# Values of mean nearest-neighbour distance and formation energy calculated for crystals that contain tin

Listed below are the mean nearest-neighbour distance and formation energy of 15 crystals that contain tin, as calculated with SevenNet-0 using SevenNet.

| crystal | structure | mean nearest-neighbour distance (Å) | formation energy (eV/atom) |
|---|---|---|---|
| HfRhSn | P-62m | 2.7378 | -0.57 |
| Rb2SnPbF6 | P4/mmm | 2.5804 | -2.45 |
| Si3Ge3Sn4 | R3m | 2.5586 | 0.11 |
| Si3GeSn2 | P3m1 | 2.4949 | 0.13 |
| ZrSn3O6 | P4/mmm | 2.2272 | -1.80 |
| BaHf2SnO6 | I-42m | 2.2252 | -2.96 |
| Sr2SnPbO6 | I4/m | 2.2064 | -1.98 |
| Hf3SnO8 | Cmmm | 2.2007 | -2.98 |
| Y2PtSnO6 | R-3 | 2.1466 | -2.13 |
| CaTi2SnO6 | Fm-3m | 2.1226 | -2.67 |
| Cu2SnF6 | P-31m | 2.0995 | -1.77 |
| SnO2 | rutile | 2.0917 | -1.69 |
| GeSn3O8 | Cm | 1.9978 | -1.59 |
| Al2SnPbO6 | R32 | 1.9931 | -2.00 |
| ZrGeSn2O8 | I-4 | 1.9571 | -2.01 |

With 0.13 eV/atom, Si3GeSn2 has the highest formation energy of all crystals in the table, whereas the formation energy of Hf3SnO8 is lowest, at -2.98 eV/atom. A systematic dependence of the mean nearest-neighbour distance on the formation energy cannot be identified from these data. When the crystals are divided according to whether they contain oxygen, the mean formation energy is -2.18 eV/atom for the 10 that do and -0.91 eV/atom for those that do not. It should be kept in mind that these calculations give no indication of whether all of the crystals can be prepared. Some of them exist only on paper.